Each row holds one of 18 crystals of two elements. The columns give the product of resistivity and mean free path and volume per atom, calculated with PBEsol in the unnamed code.

\begin{tabular}{lrrr}
\hline
crystal & structure & resistivity × mean free path (×10⁻¹⁶ Ω m²) & volume per atom (Å³) \\
\hline
Au2Pd & I4/mmm & 10.742 & 16.265 \\
TiN & R3m & 37.291 & 9.405 \\
TiN & P6\_3/mmc & 8.487 & 10.927 \\
VW3 & Fm-3m & 8.495 & 14.984 \\
TaRh & P4/nmm & 7.894 & 15.759 \\
V2Mo & I4/mmm & 4.987 & 13.640 \\
TiN & rock salt & 5.961 & 9.287 \\
InCu5 & P-62m & 8.446 & 12.843 \\
Pd2Mo & Immm & 8.378 & 14.523 \\
Hf2Mo & I4/mmm & 6.967 & 19.120 \\
TaPd2 & Immm & 9.155 & 15.271 \\
PtRh3 & Cu3Au type & 3.302 & 13.867 \\
Ti2N & rutile & 12.427 & 12.031 \\
TiW3 & Fm-3m & 6.238 & 15.510 \\
Hf2N & Pnnm & 15.313 & 15.037 \\
CuAu & Pmma & 7.847 & 14.203 \\
Ti2Mo & I4/mmm & 6.196 & 15.901 \\
ZnAu & Pmma & 8.195 & 15.311 \\
\hline
\end{tabular}

In this table, the volume per atom does not follow the product of resistivity and mean free path in any clear way.